Band gap, energy above the bulk and electron affinity of sheets that contain tungsten

r2SCAN+D3(BJ) calculations performed in VASP provide the band gap, energy above the bulk and electron affinity of the 14 sheets that contain tungsten collected here.

| crystal | form | band gap (eV) | energy above the bulk (J/m²) | electron affinity (eV) |
|---|---|---|---|---|
| WS2 | single layer | 2.0 | 0.455 | 3.93 |
| W3MoS8 | single layer | 1.9 | 0.452 | 4.06 |
| W2SeS3 | single layer | 1.9 | 0.451 | 3.82 |
| W2Se3S | single layer | 1.7 | 0.458 | 3.69 |
| Cu2WS4 | 2 layers | 1.7 | 0.375 | 4.14 |
| WSe2 | single layer | 1.7 | 0.457 | 3.62 |
| WMo2Se6 | single layer | 1.6 | 0.439 | 3.88 |
| W2TeSe3 | 2 layers | 1.4 | 0.470 | 3.98 |
| WMoS4 | 2 layers | 1.3 | 0.471 | 4.19 |
| WS3 | single layer | 1.3 | 0.353 | 4.67 |
| WMoSe4 | 3 layers | 1.2 | 0.468 | 3.95 |
| WMoTe2S2 | 3 layers | 1.1 | 0.420 | 3.92 |
| WMoTeSe3 | 2 layers | 1.1 | 0.461 | 3.66 |
| WMoSe2S2 | 5 layers | 1.0 | 0.473 | 4.15 |

A comparison of the electron affinity and band gap columns reveals no consistent trend.